# Results for silver-doped crystals: distance to the site's neighbours and substitution energy

The table lists distance to the site's neighbours and substitution energy for 16 silver-doped crystals, calculated with PBE in Quantum ESPRESSO.

```
crystal    crystal structure                                                                 defect  mean distance to neighbours (Å)  substitution energy (eV)
PdIr2                 I4/mmm                                             Ag-doped, cell of 27 atoms                           2.7703                       1.1
Co                       fcc                                             Ag-doped, cell of 27 atoms                           2.5774                       1.5
Sr2TiSnO6               I4/m                                             Ag-doped, cell of 40 atoms                           2.8856                       7.5
NaAu2            cubic Laves                                             Ag-doped, cell of 24 atoms                           2.8028                       0.3
Zr2Au                 I4/mmm                                             Ag-doped, cell of 27 atoms                           3.0901                       0.9
Si3GeO8                 Cmmm                                             Ag-doped, cell of 24 atoms                           2.0118                      10.2
TiNbRu2              Heusler                                             Ag-doped, cell of 32 atoms                           2.7664                       1.8
MnSe               NiAs type                                             Ag-doped, cell of 36 atoms                           2.7791                       1.0
ZnBeO2                 I-42d                                             Ag-doped, cell of 40 atoms                           2.1748                       3.8
Ni                       fcc                                             Ag-doped, cell of 27 atoms                           2.5610                       1.2
SiGe3O8                 Cmmm                                             Ag-doped, cell of 48 atoms                           2.0359                       9.8
CoNi2S4             I4_1/amd                                             Ag-doped, cell of 28 atoms                           2.4145                       1.2
YNi2Si2               I4/mmm                                             Ag-doped, cell of 25 atoms                           2.4741                       1.5
Na2Pt                   Cmcm  Ag-doped, +1.5% biaxial strain in the (10-10) plane, cell of 24 atoms                           3.2455                      −0.2
Pd                       fcc                                             Ag-doped, cell of 27 atoms                           2.8002                       0.0
ZnTe             zinc blende                                             Ag-doped, cell of 32 atoms                           2.7588                       1.2
```

The data show a tendency for distance to the site's neighbours to decrease as substitution energy increases: entries with a higher substitution energy mostly have a smaller distance to the site's neighbours. Ag-doped Sr2TiSnO6 and Ag-doped Ni do not follow this tendency. Ag-doped Sr2TiSnO6 has the higher substitution energy (7.5 eV against 1.2 eV), but its distance to the site's neighbours is larger (2.8856 Å against 2.5610 Å). Ag-doped TiNbRu2 and Ag-doped CoNi2S4 also depart from the tendency. Ag-doped TiNbRu2 has the higher substitution energy, 1.8 eV compared with 1.2 eV, but its distance to the site's neighbours of 2.7664 Å is larger than the 2.4145 Å of Ag-doped CoNi2S4. Of all entries, Ag-doped Na2Pt shows the largest distance to the site's neighbours (3.2455 Å) and Ag-doped Si3GeO8 the smallest (2.0118 Å).

All defects considered are neutral. Their energies are given for atoms exchanged with the pure elements.